## Crystals that contain copper: densities of states near the Fermi level

For this exercise I calculated the densities of states near the Fermi level of 8 crystals that contain copper with BEEF-vdW, running VASP, and collected the results in the table below. Before these calculations, I relaxed the crystal structures with a different method, r2SCAN. The mean atomic mass column is taken from the formula, not from the calculations. Calculations of this kind do not tell us whether all of these crystals can be made, and some of them exist only on paper.

| crystal | DOS within 0.2 eV of the Fermi level (states/eV per atom) | mean atomic mass (u) |
|---|---|---|
| MgCuSn (half-Heusler) | 0.343 | 68.9 |
| CuAgHgPbS4 (I-4) | 0.197 | 88.4 |
| NiCu3Se2S2 (Cmm2) | 0.788 | 58.9 |
| In2CuAu2Sb (R3m) | 0.370 | 134.8 |
| CuGeAsSe (R3m) | 0.155 | 72.5 |
| Cu3SbSe4 (I-42m) | 0.294 | 78.5 |
| Al2Cu (I4/mcm) | 0.339 | 39.2 |
| MnCu3Se2S2 (Cmm2) | 0.335 | 58.5 |

Among these crystals, knowing the mean atomic mass tells me little about the density of states near the Fermi level. Of all entries, NiCu3Se2S2 has the highest density of states near the Fermi level, at 0.788 states/eV per atom, and CuGeAsSe the lowest, at 0.155 states/eV per atom.